**Volume per atom and formation energy of crystals of space group P6_3/m**

The entries in the table are the volume per atom and formation energy of 11 crystals of space group P6_3/m, computed with SevenNet-0 in SevenNet 0.13.0. The mean atomic mass in the table is not a result of the calculations but follows directly from the chemical formula.

| crystal | mean atomic mass (u) | volume per atom (Å³) | formation energy (eV/atom) |
|---|---|---|---|
| Ga3NO3 | 38.74 | 13.515 | −1.4293 |
| LaH3O3 | 27.13 | 10.425 | −1.9961 |
| Ge3N4 | 39.13 | 12.717 | −0.1158 |
| Si3N4 | 20.04 | 10.632 | −1.1542 |
| SiAs2O7 | 28.99 | 13.416 | −1.5567 |
| Ge3As4 | 73.94 | 26.262 | 0.1398 |
| Si3Sb4 | 81.61 | 32.060 | 0.3525 |
| SiSb2O7 | 38.36 | 15.071 | −1.5317 |
| Nb3S4 | 58.14 | 19.744 | −1.1012 |
| Sr3CrN3 | 50.98 | 19.787 | −0.8952 |
| Sn3N4 | 58.88 | 17.402 | 0.2395 |

If the crystals are compared in pairs, the one with the larger volume per atom mostly has the higher mean atomic mass too. SiSb2O7 and Ge3N4 go against this trend. SiSb2O7 has the larger volume per atom of the two (15.071 Å³ against 12.717 Å³), yet its mean atomic mass, 38.36 u, is lower than that of Ge3N4, 39.13 u. Of the crystals listed, Si3Sb4 has the largest volume per atom, 32.060 Å³, and LaH3O3 the smallest, 10.425 Å³.